Using the unnamed code and PBE+D3(BJ), the effective hole mass, density and effective electron mass were calculated for 9 crystals that contain sulfur. The results are tabulated below.

```
crystal      structure  hole mass (mₑ)  density (g/cm³)  electron mass (mₑ)
Si2SeS3             Cm            1.56            2.586                0.89
TiSi4Sn3S16      I-4m2            1.07            3.156                0.69
ZrSn2SeS5         P3m1            0.62            4.593                0.61
Al8Te2Se3S3       P3m1            0.31            3.378                0.61
NbInS4             I-4            0.99            3.612                0.56
HfSn3Se2S6        C2/m            0.39            5.268                0.48
Hf2Se3S          P-3m1            0.29            7.307                0.39
Bi4Se3S3          P2/m            0.20            7.210                0.15
In8TeSe6S           Cm            0.11            5.423                0.07
```

A higher density usually goes with a smaller effective electron mass in this table. A case that does not fit is the comparison of Hf2Se3S (density 7.307 g/cm³, effective electron mass 0.39 mₑ) with In8TeSe6S (density 5.423 g/cm³, effective electron mass 0.07 mₑ), where the higher density is accompanied by a larger effective electron mass. The density is highest for Hf2Se3S and lowest for Si2SeS3, with values of 7.307 g/cm³ and 2.586 g/cm³ respectively.